**Computed values for crystals that contain thallium: elastic constant C11 and volume per atom**

Using PET-MAD-S 1.6 as implemented in UPET 0.3.1, the elastic constant C11 and volume per atom were computed for 11 crystals that contain thallium. The table summarizes these values.

| crystal | C11 (GPa) | volume per atom (Å³) |
|---|---|---|
| VTlC2 (R3m) | 189.7 | 14.585 |
| Y3TlP4 (Pm-3m) | 172.8 | 23.267 |
| KIn2TlC2 (P-6m2) | 125.1 | 21.815 |
| Tl2SnAs2S6 (P-3) | 75.7 | 26.067 |
| GaTlAs2 (P4/mmm) | 67.5 | 23.185 |
| TlI (rock salt) | 38.4 | 43.606 |
| AlTlBi2 (P4/mmm) | 37.3 | 28.476 |
| CsTiTlCl6 (P3m1) | 30.8 | 28.796 |
| TlAuTe2 (I-4m2) | 25.6 | 30.930 |
| CaLiTl2 (F-43m) | 24.9 | 25.329 |
| Tl3SbTe3 (R3m) | 20.4 | 37.238 |

The largest volume per atom in the table belongs to TlI (43.606 Å³), while VTlC2 has the smallest (14.585 Å³). In general, the volume per atom is smaller where the elastic constant C11 is higher, with some exceptions. A case that does not fit is that of TlI and CaLiTl2. The elastic constant C11 is 38.4 GPa for TlI and 24.9 GPa for CaLiTl2, and the volume per atom is 43.606 Å³ and 25.329 Å³, so the crystal with the higher elastic constant C11 here has the larger volume per atom.